## How crystals that contain platinum compare in maximum zone-centre phonon frequency without LO shift, density of states near the Fermi level and Fermi velocity

For 12 crystals that contain platinum, the maximum zone-centre phonon frequency without LO shift, density of states near the Fermi level and Fermi velocity were calculated with PBEsol in Quantum ESPRESSO, and the table gathers the results.

```
crystal                max. phonon at Γ, no LO shift (cm⁻¹)  DOS within 0.2 eV of the Fermi level (states/eV per atom)  mean Fermi velocity (×10⁵ m/s)
NiPtRu2 (P3m1)                                          286                                                       1.27                             3.2
PtIrSi (half-Heusler)                                   370                                                       0.29                            10.8
PtIr3 (P-6m2)                                           204                                                       1.35                             4.2
CdPt (WC type)                                          189                                                       0.54                             6.8
ZnNiPt2 (P4/mmm)                                        240                                                       1.00                             3.4
VPt2 (Immm)                                             235                                                       0.68                             4.7
CrPtTe2 (P-3m1)                                         208                                                       0.65                             4.9
Li2PtSb (F-43m)                                         372                                                       0.30                             8.4
Ga2Pt (antifluorite)                                    171                                                       0.38                            10.6
Al2Pt (antifluorite)                                    299                                                       0.39                            10.0
LiPt (WC type)                                          435                                                       0.30                             8.7
TaGaPt2 (Heusler)                                       146                                                       0.63                             5.2
```

- A higher Fermi velocity generally goes with a lower density of states near the Fermi level here, although individual crystals may not follow it.
- Al2Pt and Li2PtSb do not fit the pattern. The Fermi velocity of Al2Pt, 10.0 ×10⁵ m/s, is higher than that of Li2PtSb, 8.4 ×10⁵ m/s, but its density of states near the Fermi level is higher: 0.39 states/eV per atom versus 0.30 states/eV per atom.
- NiPtRu2 has the lowest Fermi velocity in the set, 3.2 ×10⁵ m/s, while that of PtIrSi is the highest, at 10.8 ×10⁵ m/s.